For 8 crystals of three elements, the volume per atom and effective hole mass were calculated with PBEsol using the unnamed code. The results are collected in the following table.

| crystal | volume per atom (Å³) | hole mass (mₑ) |
|---|---|---|
| Si3Ge5Sn2 (C2) | 23.815 | 0.083 |
| Zn4PbTe5 (R3m) | 30.762 | 0.327 |
| NaAlTe2 (I-42d) | 32.986 | 0.444 |
| KInSe2 (R-3m) | 26.802 | 0.532 |
| CaLa2Se4 (I-42d) | 25.251 | 0.687 |
| Li4SO (P-43m) | 16.970 | 1.648 |
| Al2SnO4 (Ama2) | 13.967 | 1.656 |
| GaAgO2 (P3m1) | 11.481 | 2.704 |

Across the table, the effective hole mass tends to decrease as the volume per atom increases, though not in every case. The tendency does not hold for NaAlTe2 and Si3Ge5Sn2: with 32.986 Å³ the volume per atom of NaAlTe2 is larger than the 23.815 Å³ of Si3Ge5Sn2, while the effective hole mass of NaAlTe2, 0.444 mₑ, is larger than that of Si3Ge5Sn2, 0.083 mₑ. The largest volume per atom in the table belongs to NaAlTe2 (32.986 Å³), the smallest to GaAgO2 (11.481 Å³). For the 3 crystals that contain oxygen, the volume per atom averages 14.139 Å³. The corresponding figure for the other crystals is 27.923 Å³.